**Computed elastic constant C44, mean nearest-neighbour distance, minimum optical phonon frequency and Young's modulus of selected crystals of space group F-43m**

For 14 crystals of space group F-43m, the elastic constant C44, mean nearest-neighbour distance, minimum optical phonon frequency and Young's modulus were calculated with PET-OMat-S, using UPET 0.3.1, and are listed in the table.

```json
[
  {"crystal": "ZnCr4CoO8", "C44 (GPa)": 97.3, "mean nearest-neighbour distance (Å)": 2.01, "min. optical phonon at Γ (cm⁻¹)": 176.95, "Young's modulus (GPa)": 210},
  {"crystal": "ErYGaCd", "C44 (GPa)": 47.7, "mean nearest-neighbour distance (Å)": 3.15, "min. optical phonon at Γ (cm⁻¹)": 106.46, "Young's modulus (GPa)": 75},
  {"crystal": "HfCo4Mo", "C44 (GPa)": 87.4, "mean nearest-neighbour distance (Å)": 2.52, "min. optical phonon at Γ (cm⁻¹)": 29.75, "Young's modulus (GPa)": 212},
  {"crystal": "HfPd5", "C44 (GPa)": 62.8, "mean nearest-neighbour distance (Å)": 2.74, "min. optical phonon at Γ (cm⁻¹)": -55.05, "Young's modulus (GPa)": 153},
  {"crystal": "ErYZnCd", "C44 (GPa)": 36.4, "mean nearest-neighbour distance (Å)": 3.17, "min. optical phonon at Γ (cm⁻¹)": 81.19, "Young's modulus (GPa)": 71},
  {"crystal": "MnGa4FeO8", "C44 (GPa)": 83.8, "mean nearest-neighbour distance (Å)": 2.03, "min. optical phonon at Γ (cm⁻¹)": 126.25, "Young's modulus (GPa)": 151},
  {"crystal": "SrLiTiH6", "C44 (GPa)": 21.4, "mean nearest-neighbour distance (Å)": 1.98, "min. optical phonon at Γ (cm⁻¹)": 150.91, "Young's modulus (GPa)": 53},
  {"crystal": "LaGdPt4", "C44 (GPa)": 63.9, "mean nearest-neighbour distance (Å)": 2.91, "min. optical phonon at Γ (cm⁻¹)": 42.28, "Young's modulus (GPa)": 144},
  {"crystal": "ErNi4Re", "C44 (GPa)": 40.4, "mean nearest-neighbour distance (Å)": 2.56, "min. optical phonon at Γ (cm⁻¹)": 66.51, "Young's modulus (GPa)": 123},
  {"crystal": "Fe2CoPb", "C44 (GPa)": 70.4, "mean nearest-neighbour distance (Å)": 2.64, "min. optical phonon at Γ (cm⁻¹)": 145.34, "Young's modulus (GPa)": 119},
  {"crystal": "AlMo4Se8", "C44 (GPa)": 45.3, "mean nearest-neighbour distance (Å)": 2.45, "min. optical phonon at Γ (cm⁻¹)": 87.38, "Young's modulus (GPa)": 105},
  {"crystal": "LaScCrGa6", "C44 (GPa)": 0.9, "mean nearest-neighbour distance (Å)": 2.62, "min. optical phonon at Γ (cm⁻¹)": 77.94, "Young's modulus (GPa)": 39},
  {"crystal": "LuYFe4", "C44 (GPa)": 46.9, "mean nearest-neighbour distance (Å)": 2.68, "min. optical phonon at Γ (cm⁻¹)": 128.40, "Young's modulus (GPa)": 109},
  {"crystal": "MnFeCoSn", "C44 (GPa)": 107.9, "mean nearest-neighbour distance (Å)": 2.58, "min. optical phonon at Γ (cm⁻¹)": 199.91, "Young's modulus (GPa)": 185}
]
```

The Young's modulus ranges from 39 GPa for LaScCrGa6 to 212 GPa for HfCo4Mo. As a rule, the Young's modulus is higher where the elastic constant C44 is higher, though the trend is not strict. One exception is ErYGaCd. Its elastic constant C44 of 47.7 GPa is higher than the 40.4 GPa of ErNi4Re, but its Young's modulus, 75 GPa, is lower than that of ErNi4Re, 123 GPa. Fe2CoPb and HfPd5 likewise depart from the pattern. The elastic constant C44 is higher for Fe2CoPb (70.4 GPa) than for HfPd5 (62.8 GPa), whereas the Young's modulus is lower for Fe2CoPb (119 GPa) than for HfPd5 (153 GPa). Of the crystals listed, 4 contain cobalt. Their mean Young's modulus is 182 GPa, compared with 102 GPa for the others. In this table, a negative phonon frequency stands for an imaginary frequency. It means that the structure is not stable in this form.